## A comparison of defect formation energy and maximum shift of a host atom across oxygen interstitials in crystals that contain germanium

Calculations with SevenNet-l3i5, performed in SevenNet, provide the defect formation energy and maximum shift of a host atom of the 11 oxygen interstitials in crystals that contain germanium gathered in the following table.

| crystal | crystal structure | defect | defect formation energy (eV) | max. shift of a host atom (Å) |
|---|---|---|---|---|
| SiGeO4 | Cmmm | O interstitial, +2% biaxial strain in the (001) plane, cell of 25 atoms | 3.1 | 0.720 |
| Al2Ga2GeO8 | C2/m | O interstitial, cell of 40 atoms | 2.5 | 0.567 |
| HfGeO4 | I4_1/a | O interstitial, cell of 25 atoms | 2.3 | 0.608 |
| SiGe5N8 | Pm | O interstitial, cell of 29 atoms | 1.1 | 0.483 |
| SrGe2PbO6 | P4/mmm | O interstitial, cell of 31 atoms | 0.9 | 0.674 |
| ZnRu2Ge | P4/mmm | O interstitial, cell of 33 atoms | -0.5 | 0.424 |
| Ge | P6_3/mmc | O interstitial, cell of 37 atoms | -1.1 | 0.412 |
| SiGe7 | Cmm2 | O interstitial, cell of 33 atoms | -1.7 | 0.424 |
| Si7Ge | P-4m2 | O interstitial, −3% biaxial strain in the (001) plane, cell of 33 atoms | -1.8 | 0.390 |
| SiGeSn | P3m1 | O interstitial, cell of 25 atoms | -1.8 | 0.555 |
| LaPd2Ge2 | I4/mmm | O interstitial, cell of 26 atoms | -1.9 | 0.332 |

Among these crystals, the O interstitial in SiGeO4 has the largest maximum shift of a host atom, at 0.720 Å, while the O interstitial in LaPd2Ge2 has the smallest, at 0.332 Å. On the whole, the defect formation energy is higher where the maximum shift of a host atom is larger, although the trend is not strict. Among the departures from this tendency is the O interstitial in SiGeSn. Its maximum shift of a host atom of 0.555 Å exceeds the 0.424 Å of the O interstitial in ZnRu2Ge, whereas its defect formation energy (-1.8 eV) is lower than the -0.5 eV found for the O interstitial in ZnRu2Ge. Averaged over the 4 crystals that contain oxygen, the maximum shift of a host atom is 0.642 Å, while the remaining crystals average 0.431 Å.

Throughout, the defects are neutral, and the energies assume that atoms are exchanged with the pure elements.